### Table of band gap and ionisation energy for films with (110) faces

All values in the following table come from HISS+SOC calculations in the unnamed code and give the band gap and ionisation energy of 6 films with (110) faces. These calculations start from structures that had already been relaxed with HSE06.

```
crystal       crystal structure    film  band gap (eV)  ionisation energy (eV)
Mg2SbN3(110)             Cmc2_1   5.1 Å          2.478                   6.228
Bi2SeO6(110)               Ccce   8.0 Å          4.225                   8.064
GaAlAs2(110)              I-42d  10.0 Å          1.624                   5.827
GaAlSb2(110)              I-42d  17.4 Å          1.194                   5.090
Ba4P2O(110)                Cmce   6.5 Å          1.391                   2.831
CdSiP2(110)               I-42d  14.0 Å          2.076                   6.189
```

The highest ionisation energy in the table belongs to Bi2SeO6(110) (8.064 eV), and the lowest to Ba4P2O(110) (2.831 eV). Crystals with a higher ionisation energy mostly have a larger band gap as well, although the trend is not strict. The tendency does not hold for GaAlSb2(110) and Ba4P2O(110). Although the ionisation energy of GaAlSb2(110) is higher (5.090 eV against 2.831 eV), its band gap is smaller than that of Ba4P2O(110) (1.194 eV against 1.391 eV).